**Table of computed elastic constant C11, transverse speed of sound and formation energy for crystals that contain lithium**

The table below lists the elastic constant C11, transverse speed of sound and formation energy of 6 crystals that contain lithium. All values were calculated with PBEsol in SIESTA. Computations of this nature leave open whether every one of these crystals can be produced, and a number of them remain theoretical.

| crystal | structure | C11 (GPa) | transverse speed of sound (km/s) | formation energy (eV/atom) |
|---|---|---|---|---|
| CaLi4CdSi2 | R-3m | 102.0 | 2.4 | -0.25 |
| LiMgBi | half-Heusler | 56.3 | 2.1 | -0.42 |
| CaLi4CdSn2 | R-3m | 87.4 | 2.2 | -0.44 |
| SrLi2GeS4 | I-42m | 90.3 | 2.9 | -1.42 |
| Li4NiHg2Sn | R3m | 120.5 | 1.9 | -0.38 |
| Li3Sb | P6_3/mmc | 72.9 | 2.8 | -0.64 |

The table shows a tendency for the transverse speed of sound to decrease as the formation energy increases, such that crystals with a higher formation energy mostly have a lower transverse speed of sound. A counterexample is provided by CaLi4CdSi2 and LiMgBi. With a formation energy of -0.25 eV/atom, CaLi4CdSi2 exceeds the -0.42 eV/atom of LiMgBi in this respect, yet its transverse speed of sound is higher: 2.4 km/s, as opposed to 2.1 km/s for LiMgBi.